# Point defects in crystals that contain aluminium and their maximum atomic spin moment and gap between filled and empty levels

We look at the maximum atomic spin moment and gap between filled and empty levels of 6 point defects in crystals that contain aluminium. The numbers are calculated, not measured. The method is r2SCAN, and the program is GPAW. The geometries come from an earlier relaxation with PBEsol.

```
crystal    crystal structure                                      defect  max. spin moment of an atom (μB)  gap between filled and empty levels (eV)
Al7Te10                  R32                  Si-doped, cell of 34 atoms                               0.2                                     0.360
AlGaAsP                 Pmm2                As vacancy, cell of 31 atoms                               0.1                                     0.000
GaAlP2                 P-4m2            P interstitial, cell of 33 atoms                               0.1                                     0.041
GaAlAs2                 P3m1  As vacancy (site 4 of 6), cell of 47 atoms                               0.1                                     0.000
GaAlN2                  P3m1           Al interstitial, cell of 37 atoms                               0.2                                     0.754
AlGaIn2O6                 R3                                      25% Zn                               0.1                                     0.000
```

Crystals with a larger gap between filled and empty levels mostly have a larger maximum atomic spin moment as well. This is a tendency, not a strict rule.